This table lists the transverse speed of sound and static permittivity of 12 crystals that contain nitrogen. All values were calculated with PBE in VASP.

| crystal | transverse speed of sound (km/s) | static relative permittivity |
|---|---|---|
| GaAlN2 (P-4m2) | 4.90 | 10 |
| Mg2SiSnN4 (I-4) | 4.31 | 10 |
| NaLiSi2Ge2N6 (Cm) | 4.93 | 10 |
| AlBPN (P3m1) | 6.26 | 10 |
| AlGaB2N4 (P3m1) | 5.54 | 11 |
| YScAlInN4 (Cm) | 3.08 | 13 |
| AlCuNCl (P3m1) | 3.12 | 13 |
| SiGe5N8 (F-43m) | 5.35 | 16 |
| Hf3Si3N8 (R3) | 2.82 | 21 |
| ScAl2InN4 (R-3m) | 5.00 | 32 |
| ScAlGaN3 (P3m1) | 5.02 | 44 |
| YScAlInN4 (P2/m) | 4.15 | 44 |

Within this set, there is no clear link between static permittivity and transverse speed of sound. Of the crystals listed, AlBPN has the highest transverse speed of sound (6.26 km/s) and Hf3Si3N8 the lowest (2.82 km/s).